Using the unnamed code at the r2SCAN+D3(BJ)-ATM level, the maximum gap near the Fermi level and distance to the site's neighbours were worked out for 11 point defects in crystals that contain sulfur, as the table shows.

<table>
<tr><th>crystal</th><th>crystal structure</th><th>defect</th><th>max. gap near the Fermi level (eV)</th><th>mean distance to neighbours (Å)</th></tr>
<tr><td>RhSbS4</td><td>–</td><td>12.5% Bi, sheet</td><td>0.421</td><td>2.811</td></tr>
<tr><td>In4CdP4S</td><td>R3m</td><td>Al-doped, cell of 40 atoms</td><td>1.073</td><td>2.401</td></tr>
<tr><td>BiSb3Te3S3</td><td>R3m</td><td>8.33% P</td><td>0.383</td><td>2.627</td></tr>
<tr><td>Mo3Se2S4</td><td>–</td><td>Te-doped, sheet, cell of 27 atoms</td><td>1.673</td><td>2.710</td></tr>
<tr><td>SiS2</td><td>P2_1/c</td><td>Ge-doped, cell of 36 atoms</td><td>3.296</td><td>2.222</td></tr>
<tr><td>CuSbS2</td><td>Pnma</td><td>6.25% I</td><td>0.595</td><td>2.613</td></tr>
<tr><td>ZnS</td><td>P6_3mc</td><td>As-doped, cell of 48 atoms</td><td>1.250</td><td>2.561</td></tr>
<tr><td>VCu3S4</td><td>P-43m</td><td>Ti-doped, cell of 32 atoms</td><td>1.202</td><td>2.273</td></tr>
<tr><td>WMoS4</td><td>P-6m2</td><td>11.1% V</td><td>1.026</td><td>2.348</td></tr>
<tr><td>ZrSeS</td><td>C2/m</td><td>12.5% N</td><td>0.650</td><td>2.066</td></tr>
<tr><td>HfS2</td><td>CdI2 type</td><td>12.5% Cl</td><td>1.495</td><td>2.653</td></tr>
</table>

Across these crystals, the distance to the site's neighbours and the maximum gap near the Fermi level appeared to vary independently. Among these crystals, RhSbS4 with 12.5% Bi had the largest distance to the site's neighbours, at 2.811 Å, and ZrSeS with 12.5% N the smallest, at 2.066 Å.